**Calculated ionisation energy, electron affinity and band gap for films with (010) faces**

For 9 films with (010) faces, the ionisation energy, electron affinity and band gap were calculated with PBEsol+D3 using GPAW. The results are collected in the following table. Structural relaxation had been performed separately, with PBE, before the values reported here were computed.

```
crystal           crystal structure    film  ionisation energy (eV)  electron affinity (eV)  band gap (eV)
Sb4Te3Se3(010)                 C2/m   4.1 Å                    4.79                   3.292           1.50
GaIn4As5(010)                  Imm2  10.8 Å                    4.83                   4.226           0.60
Ga2Te3(010)                      Cc  19.3 Å                    4.93                   4.364           0.57
GaIn2AsP2(010)                 Imm2   8.3 Å                    5.05                   4.135           0.92
LiBC5(010)                     Amm2  11.5 Å                    5.06                   4.781           0.28
AlGa3As2P2(010)                  Cm   4.0 Å                    5.47                   3.607           1.86
Zn3CdHg2Se6(010)                 Cm  12.7 Å                    5.61                   4.739           0.87
CaMgC4(010)                      Cm   3.7 Å                    6.74                   3.591           3.15
SnSiO4(010)                    Cmmm  13.0 Å                    7.33                   5.957           1.38
```

The electron affinity and the band gap show a broad tendency to run in opposite directions. Crystals with a larger electron affinity mostly have a smaller band gap. A counterexample is provided by SnSiO4(010) and GaIn4As5(010). The former has the larger electron affinity, 5.957 eV as opposed to 4.226 eV, but the larger band gap, 1.38 eV as opposed to 0.60 eV. Of all crystals listed, CaMgC4(010) shows the largest band gap (3.15 eV). At the other end of the range stands LiBC5(010), with 0.28 eV.